## Comparison of crystals that contain silicon by mean nearest-neighbour distance and density

Listed are 20 crystals that contain silicon together with their mean nearest-neighbour distance and density. The numbers come from calculations with revPBE, run in Quantum ESPRESSO 7.5.

| crystal | structure | mean nearest-neighbour distance (Å) | density (g/cm³) |
|---|---|---|---|
| SiO2 | P2_13 | 1.623 | 2.06 |
| TiSi2O6 | C2 | 1.655 | 2.33 |
| SiO2 | P3_221 | 1.628 | 2.41 |
| MgSiN2 | Pna2_1 | 1.841 | 3.04 |
| MgSiN2 | I-42d | 1.855 | 3.06 |
| SiC | wurtzite | 1.895 | 3.16 |
| SiO2 | I4_1/amd | 1.772 | 3.73 |
| Si2GeC | P-4m2 | 2.087 | 3.79 |
| MgSiN2 | R-3m | 2.005 | 3.84 |
| TiSi2 | Fddd | 2.548 | 4.02 |
| SiSn | zinc blende | 2.640 | 4.30 |
| CoNi2Si6 | I4/mmm | 2.333 | 4.80 |
| CoSi | P2_13 | 2.321 | 6.59 |
| La2AlPtSi2 | Imm2 | 2.718 | 6.68 |
| WSiC2 | P-4m2 | 1.955 | 8.16 |
| RuSi | CsCl type | 2.549 | 8.41 |
| WSi2 | I4/mmm | 2.616 | 9.67 |
| WSi | CsCl type | 2.654 | 12.23 |
| IrSi | P2_13 | 2.487 | 13.43 |
| OsSi | CsCl type | 2.566 | 13.93 |

Crystals with a higher density tend to have a larger mean nearest-neighbour distance as well, though the trend has exceptions. The trend does not hold for WSiC2 compared with TiSi2. Although WSiC2 has the higher density, 8.16 g/cm³ against 4.02 g/cm³, its mean nearest-neighbour distance of 1.955 Å is smaller than the 2.548 Å of TiSi2. At 2.718 Å, La2AlPtSi2 tops the table in mean nearest-neighbour distance, while SiO2 (P2_13) sits at the bottom with 1.623 Å.